# C-axis Drude plasma energy and density for crystals that contain silver

This table collects 8 crystals that contain silver together with their c-axis Drude plasma energy and density. The values come from calculations with PBEsol, run in VASP.

\begin{tabular}{lrrr}
\hline
crystal & structure & c-axis Drude plasma energy (eV) & density (g/cm³) \\
\hline
Al2CuAg & P3m1 & 6.71 & 6.25 \\
Al2NiAg & R3m & 6.48 & 6.32 \\
Ag2AuSb & P-3m1 & 6.84 & 11.55 \\
LiAg & P-3m1 & 5.70 & 5.62 \\
In2Cu3Ag & P3m1 & 7.95 & 9.03 \\
InAg5 & R32 & 7.87 & 10.46 \\
AgAu & P3m1 & 7.51 & 15.06 \\
In2Ni3Ag & P6/mmm & 6.42 & 8.67 \\
\hline
\end{tabular}

As a general tendency, the c-axis Drude plasma energy is higher where the density is higher. The trend is not followed by Ag2AuSb and In2Cu3Ag. The density of Ag2AuSb is higher (11.55 g/cm³, against 9.03 g/cm³ for In2Cu3Ag), while the c-axis Drude plasma energy of Ag2AuSb, at 6.84 eV, is lower than the 7.95 eV of In2Cu3Ag. The highest c-axis Drude plasma energy belongs to In2Cu3Ag (7.95 eV), and the lowest to LiAg (5.70 eV).